# Computed formation energy and maximum atomic spin moment across crystals that contain cobalt

For this screening we calculated the formation energy and maximum atomic spin moment of 14 crystals that contain cobalt using PBEsol as implemented in GPAW 26.7.0, and the results are collected in the table. The column with the mean atomic mass needs no calculation, since it follows from the chemical formula.

| crystal | formation energy (eV/atom) | max. spin moment of an atom (μB) | mean atomic mass (u) |
|---|---|---|---|
| Co4Rh (Immm) | 0.061 | 1.7 | 67.73 |
| Fe2CoMo3B3 (Amm2) | -0.433 | 1.2 | 54.54 |
| FeCo6Sb (P4/mmm) | 0.051 | 2.4 | 66.40 |
| FeCoBi2O6 (R3) | -1.178 | 3.6 | 62.87 |
| MnCoSn2 (P6/mmm) | -0.100 | 2.1 | 87.82 |
| FeCo3 (P4/mmm) | 0.035 | 2.4 | 58.16 |
| Al8Co3Pt5 (Pmmm) | -0.791 | 0.8 | 85.50 |
| Mn3FeCo4P4 (Pm) | -0.674 | 2.5 | 48.36 |
| Ta2Co12P7 (P-6) | -0.716 | 0.5 | 61.23 |
| Mn2Fe3Co3 (R-3m) | 0.053 | 2.6 | 56.78 |
| Al3CoNi4Si2 (Amm2) | -0.600 | 0.3 | 43.08 |
| CoRu3Si2Ge2 (Pm) | -0.413 | 0.5 | 70.45 |
| CoNi4Cu2Pt (P3m1) | 0.074 | 1.7 | 76.98 |
| Co3Ni (Cu3Au type) | 0.004 | 1.7 | 58.87 |

Among these crystals, FeCoBi2O6 has the largest maximum atomic spin moment, at 3.6 μB, while Al3CoNi4Si2 has the smallest maximum atomic spin moment, at 0.3 μB. Sorting by maximum atomic spin moment leaves the formation energy without a clear pattern. Averaged over the 6 crystals that contain iron, the maximum atomic spin moment is 2.5 μB. For the others it is 1.2 μB.